**Table of gap between filled and empty levels and maximum atomic spin moment for point defects in crystals that contain tellurium**

For 6 point defects in crystals that contain tellurium, the table gives the gap between filled and empty levels and maximum atomic spin moment as we calculate them with B3LYP, using VASP. A relaxation with PBEsol provides the crystal structures for these calculations.

```
crystal,crystal structure,defect,gap between filled and empty levels (eV),max. spin moment of an atom (μB)
MgZnHg3Te5,Imm2,"Hg vacancy (site 1 of 3), cell of 29 atoms",0.00,0.00
K3SbTe4,I-43m,"As-doped, cell of 32 atoms",0.34,0.56
HgCdTe2,R3m,"Hg vacancy, cell of 27 atoms",0.43,0.15
CsGdCdTe3,Cmcm,"Sb-doped, cell of 36 atoms",0.78,6.86
Cd2TeS,P3m1,"Mn-doped, +3% biaxial strain in the (0001) plane, cell of 36 atoms",1.47,4.43
MgMn3Te4,P-4m2,"Mn-on-Mg antisite, cell of 32 atoms",2.95,4.34
```

- We see maximum atomic spin moment and gap between filled and empty levels move together in most rows: a crystal with a larger maximum atomic spin moment usually has a larger gap between filled and empty levels.
- The tendency does not hold for Sb-doped CsGdCdTe3 and the Mn-on-Mg antisite in MgMn3Te4. Although Sb-doped CsGdCdTe3 has the larger maximum atomic spin moment of the two, 6.86 μB against 4.34 μB, its gap between filled and empty levels of 0.78 eV is smaller than the 2.95 eV of the Mn-on-Mg antisite in MgMn3Te4.
- Of all entries, the Mn-on-Mg antisite in MgMn3Te4 shows the largest gap between filled and empty levels (2.95 eV) and the Hg vacancy in MgZnHg3Te5 the smallest gap between filled and empty levels (0.00 eV).